### Calculated electron affinity, surface energy relative to the bulk and H2 and band gap of films with (11-20) faces that contain germanium

Here 9 films with (11-20) faces that contain germanium are compared by their electron affinity, surface energy relative to the bulk and H2 and band gap, each value calculated with r2SCAN as implemented in GPAW.

```
crystal          crystal structure             film  electron affinity (eV)  surface energy against bulk and H2 (J/m²)  band gap (eV)
Si3GeSn2(11-20)               P3m1  8.2 Å, H-capped                     3.4                                        0.0          1.216
SiGeSn2(11-20)                P3m1  8.4 Å, H-capped                     3.5                                        0.1          1.170
Si4GeSn(11-20)                P3m1  6.1 Å, H-capped                     3.2                                        0.1          1.682
Si2Ge(11-20)                  P3m1  3.9 Å, H-capped                     2.8                                        0.2          2.401
Si3Ge2Sn(11-20)               P3m1  6.0 Å, H-capped                     3.2                                        0.2          1.718
SiGe(11-20)                  P-6m2  7.8 Å, H-capped                     3.1                                        0.3          1.760
SiGe3(11-20)                   R3m  6.0 Å, H-capped                     3.0                                        0.3          1.742
Ge3Sn(11-20)                   R3m  4.2 Å, H-capped                     3.1                                        0.3          1.955
Ge(11-20)                 P6_3/mmc  6.1 Å, H-capped                     2.8                                        0.4          2.275
```

As a rule, though not without exceptions, a larger electron affinity goes with a smaller band gap in this table. Against the tendency, Ge3Sn(11-20) combines a larger electron affinity than SiGe3(11-20) (3.1 eV against 3.0 eV) with a band gap that is larger (1.955 eV against 1.742 eV). Reading down the column, Si2Ge(11-20) has the largest band gap, 2.401 eV, and SiGeSn2(11-20) the smallest, 1.170 eV. If only the 5 crystals that contain tin are taken, the mean band gap is 1.548 eV. Without them it is 2.044 eV.